Table of minimum direct gap, ionisation energy and electron affinity, calculated with PBE in SIESTA, covering 7 films that contain silver.

| crystal | crystal structure | film | minimum direct gap (eV) | ionisation energy (eV) | electron affinity (eV) |
|---|---|---|---|---|---|
| BaAg2S2(11-20) | P-3m1 | 6.6 Å | 1.341 | 3.83 | 2.492 |
| Na3Ag2F5(010) | Immm | 9.7 Å | 1.566 | 4.79 | 3.303 |
| Na2Ag4Te3(110) | – | 8 Å, Ag at the surface | 0.566 | 5.24 | 4.791 |
| CuAgBr2(11-20) | R3m | 8.4 Å | 1.260 | 5.26 | 3.996 |
| AlAgSe2(110) | I-42d | 8.5 Å | 1.890 | 5.62 | 3.825 |
| Ag2S(010) | Cmcm | 3.7 Å | 2.377 | 5.80 | 3.506 |
| InAgCl2(001) | – | 9 Å, Ag at the surface | 2.216 | 6.10 | 3.883 |

Range of ionisation energy: from 3.83 eV for BaAg2S2(11-20) up to 6.10 eV for InAgCl2(001). On the whole, crystals with a higher ionisation energy also have a larger minimum direct gap, though not without exception. Compare Na2Ag4Te3(110) with BaAg2S2(11-20): Na2Ag4Te3(110) has the higher ionisation energy (5.24 eV against 3.83 eV) but the smaller minimum direct gap (0.566 eV against 1.341 eV).